For 9 films with (11-20) faces, the ionisation energy, minimum direct gap and electron affinity were calculated with LDA using GPAW, and the table gives the results.

| crystal | crystal structure | film | ionisation energy (eV) | minimum direct gap (eV) | electron affinity (eV) |
|---|---|---|---|---|---|
| BaSrCuBrO2(11-20) | R3m | 4.1 Å | 3.3 | 1.556 | 1.75 |
| K2BrCl(11-20) | R-3m | 4.4 Å | 6.1 | 4.280 | 1.77 |
| Na2BrCl(11-20) | R-3m | 4.0 Å | 6.4 | 4.059 | 2.37 |
| Si3Ge(11-20) | P3m1 | 3.8 Å, H-capped | 5.7 | 3.008 | 2.92 |
| Al2CO(11-20) | P-6m2 | 5.1 Å | 5.1 | 2.447 | 3.25 |
| In2SbAs(11-20) | R3m | 4.4 Å | 5.1 | 1.491 | 3.88 |
| CsICl2(11-20) | R-3m | 12.0 Å | 5.9 | 2.227 | 3.90 |
| GeSn(11-20) | R-3m | 8.5 Å, H-capped | 4.6 | 0.543 | 4.11 |
| MgSnO3(11-20) | R-3 | 10.5 Å | 7.1 | 1.405 | 5.68 |

Where the minimum direct gap is larger, the electron affinity is usually smaller. Si3Ge(11-20) and BaSrCuBrO2(11-20) run against this tendency: Si3Ge(11-20) has the larger minimum direct gap (3.008 eV against 1.556 eV), yet its electron affinity is larger, 2.92 eV against 1.75 eV.